Crystals with the zinc-blende structure and their calculated volumes per atom

The table below lists the volumes per atom of 6 crystals with the zinc-blende structure, calculated with SevenNet-0 in SevenNet 0.13.0. For clarity, the mean atomic mass is derived from the formula and is not a calculated result.

| crystal | mean atomic mass (u) | volume per atom (Å³) |
|---|---|---|
| BeO | 12.5 | 6.987 |
| TiN | 30.9 | 12.214 |
| GaSi | 48.9 | 22.361 |
| CuBr | 71.7 | 23.119 |
| ErAs | 121.1 | 32.672 |
| HgTe | 164.1 | 37.011 |

In this table the order by volume per atom and the order by mean atomic mass coincide completely. At the upper end of the volume per atom values is HgTe with 37.011 Å³. At the lower end is BeO with 6.987 Å³.